## Point defects in crystals that contain niobium and their calculated substitution energy, distance to the site's neighbours and change in volume per atom

Calculated values of substitution energy, distance to the site's neighbours and change in volume per atom are given below for 7 point defects in crystals that contain niobium. All were obtained with r2SCAN using the unnamed plane-wave code.

| crystal | crystal structure | defect | substitution energy (eV) | mean distance to neighbours (Å) | change in volume (%) |
|---|---|---|---|---|---|
| TaNb3Al12 | P2/m | Ni-doped, cell of 32 atoms | 1.12 | 2.784 | -0.510 |
| NbN | NiAs type | W-doped, cell of 36 atoms | 2.14 | 2.165 | -0.334 |
| Nb3Te | Pm-3n | P-doped, cell of 32 atoms | -0.92 | 2.862 | -1.487 |
| Ta2Nb4C3 | Cm | Mo-doped, cell of 27 atoms | 0.69 | 2.162 | -0.709 |
| Ba2NbGaO6 | P4/mmm | N-doped, cell of 40 atoms | 5.46 | 2.009 | 0.396 |
| Nb2C | CdI2 type | Bi-doped, cell of 27 atoms | 4.22 | 2.581 | 1.800 |
| Nb | bcc | Pd-doped, cell of 32 atoms | -0.69 | 2.859 | -0.677 |

The highest substitution energy in the table is found for N-doped Ba2NbGaO6 (5.46 eV), the lowest for P-doped Nb3Te (-0.92 eV). Where the substitution energy is higher, the change in volume per atom is, as a rule, larger too. An exception is formed by Mo-doped Ta2Nb4C3 and Pd-doped Nb: the substitution energy of Mo-doped Ta2Nb4C3 (0.69 eV) is higher than that of Pd-doped Nb (-0.69 eV), yet its change in volume per atom (-0.709 %) is smaller than that of Pd-doped Nb (-0.677 %).

The energies listed are for neutral defects, the atoms being exchanged with the pure elements.